For 16 sheets that contain tellurium, we report the electron affinity, ionisation energy and mean nearest-neighbour distance as obtained from calculations with PBE, run in SIESTA.

```
crystal,electron affinity (eV),ionisation energy (eV),mean nearest-neighbour distance (Å)
Mo2TeS3,4.0,5.41,2.4774
As2Te3,4.1,4.76,2.7749
GeSnSb4Te8,4.2,4.83,3.0566
Sb2Te3,4.3,5.00,3.0766
CuTe2Br,4.3,5.12,2.5551
CuTe2Cl,4.3,5.08,2.4848
GeSnBi4Te8,4.3,5.07,3.0955
PbBi2Te4,4.3,5.46,3.1746
Bi2Te3,4.4,5.40,3.1405
BiSbTe2Se,4.4,5.20,3.0472
Bi6Te6Se2S,4.5,5.48,3.0860
Y2Te3,4.6,5.80,3.0381
ScSbTe2Se,4.6,5.17,2.8818
PtSnTe4,4.8,4.83,2.7896
Zr2HfTeSe5,5.0,5.13,2.7223
Zr2TeSe3,5.3,5.63,2.7309
```

No clear trend connects the ionisation energy with the mean nearest-neighbour distance here. A close match in ionisation energy does not imply a close match in mean nearest-neighbour distance, as the comparison of CuTe2Cl and GeSnBi4Te8 shows: their ionisation energies are 5.08 eV and 5.07 eV, their mean nearest-neighbour distances 2.4848 Å and 3.0955 Å.